### Hafnium-doped crystals that contain oxygen: maximum atomic spin moment and maximum gap near the Fermi level

For 11 hafnium-doped crystals that contain oxygen, the maximum atomic spin moment and maximum gap near the Fermi level were calculated with r2SCAN in VASP 6.6.1. The results are listed in the table below.

\begin{tabular}{lrrrr}
\hline
crystal & crystal structure & defect & max. spin moment of an atom (μB) & max. gap near the Fermi level (eV) \\
\hline
K3TaO8 & I-42m & Hf-doped, cell of 48 atoms & 0.11 & 3.68 \\
YScTa2O8 & P2 & Hf-doped, cell of 48 atoms & 0.17 & 4.62 \\
Ba3Nb2O8 & R-3m & Hf-doped, cell of 26 atoms & 0.22 & 4.86 \\
Ta3VO10 & Amm2 & Hf-doped, cell of 42 atoms & 0.23 & 1.92 \\
Ba3V2O8 & R-3m & Hf-doped, cell of 26 atoms & 0.35 & 3.40 \\
Y3TaO7 & Cmcm & Hf-doped, cell of 44 atoms & 0.55 & 2.92 \\
NbVO5 & Cm & Hf-doped, cell of 28 atoms & 0.68 & 1.10 \\
LaB3O6 & C2/c & Hf-doped, cell of 40 atoms & 0.71 & 4.59 \\
Y2TaNbO8 & C2 & Hf-doped, cell of 24 atoms & 0.73 & 3.28 \\
BiFeO3 & R3c & Hf-doped, cell of 30 atoms & 3.97 & 1.68 \\
VMnCuO4 & Cmcm & Hf-doped, cell of 28 atoms & 4.43 & 0.90 \\
\hline
\end{tabular}

Hf-doped VMnCuO4 has the largest maximum atomic spin moment in the table (4.43 μB). The smallest maximum atomic spin moment is found for Hf-doped K3TaO8 (0.11 μB). As a rule, a larger maximum atomic spin moment goes with a smaller maximum gap near the Fermi level, though not in every case. Hf-doped LaB3O6 and Hf-doped Ta3VO10 run against this tendency. Although the maximum atomic spin moment of Hf-doped LaB3O6 is larger, 0.71 μB as against 0.23 μB, its maximum gap near the Fermi level (4.59 eV) is larger than that of Hf-doped Ta3VO10 (1.92 eV). Of the crystals in the table, 5 contain tantalum. Their mean maximum atomic spin moment is 0.36 μB, against 1.73 μB for the remaining crystals.